The table lists band gap, electron affinity and ionisation energy for 9 films that contain barium, calculated with rev-vdW-DF2 in CP2K. All structures had been relaxed with PBEsol before these calculations.

```
crystal	crystal structure	film	band gap (eV)	electron affinity (eV)	ionisation energy (eV)
BaO(001)	rock salt	14.0 Å	1.883	1.48	3.366
BaAl2Te4(100)	I422	12.7 Å	1.766	3.68	5.447
Ba2Cu2O3(100)	–	13 Å, Ba at the surface	1.742	1.99	3.730
BaS2(010)	C2/c	9.4 Å	1.704	2.88	4.582
BaSrCu2O3(100)	–	13 Å, Sr at the surface	1.638	2.48	4.114
BaCaCu2O3(100)	–	13 Å, Ca at the surface	1.581	2.75	4.332
Ba3In2O6(101)	I4/mmm	8.2 Å	1.112	3.62	4.731
BaCu2PbO3(100)	–	13 Å, Pb at the surface	1.049	3.56	4.612
BaCu2S2(100)	I4/mmm	7.7 Å	0.424	3.50	3.921
```

The ionisation energy is highest for BaAl2Te4(100), at 5.447 eV, and lowest for BaO(001), at 3.366 eV. The ionisation energy and the electron affinity largely follow each other: a higher ionisation energy usually comes with a larger electron affinity. The trend does not hold for BaCaCu2O3(100) and BaCu2S2(100). With 4.332 eV against 3.921 eV, the ionisation energy of BaCaCu2O3(100) is higher, while its electron affinity, 2.75 eV against 3.50 eV, is smaller.